This page collects 10 crystals of space group C2/m that contain chlorine together with their lattice parameter c and volume per atom, which we calculated with PBEsol using Quantum ESPRESSO.

| crystal | c (Å) | volume per atom (Å³) |
|---|---|---|
| Na5Br2Cl3 | 9.08 | 23.723 |
| Cu2Ag3Cl5 | 8.87 | 21.172 |
| Rb4NCl | 8.21 | 45.629 |
| K2BrCl | 7.82 | 32.401 |
| RbK5Cl6 | 7.69 | 30.937 |
| Sr2CN2Cl2 | 7.18 | 20.562 |
| Na3Li3Br2Cl4 | 6.66 | 20.538 |
| Li4BrCl3 | 6.32 | 17.107 |
| CsCrCl3 | 6.13 | 27.020 |
| Cs2CrFeCl6 | 5.80 | 25.853 |

In this table the volume per atom and the lattice parameter c show no clear relation to each other. Na5Br2Cl3 shows the largest lattice parameter c in this set, 9.08 Å, and Cs2CrFeCl6 the smallest, 5.80 Å.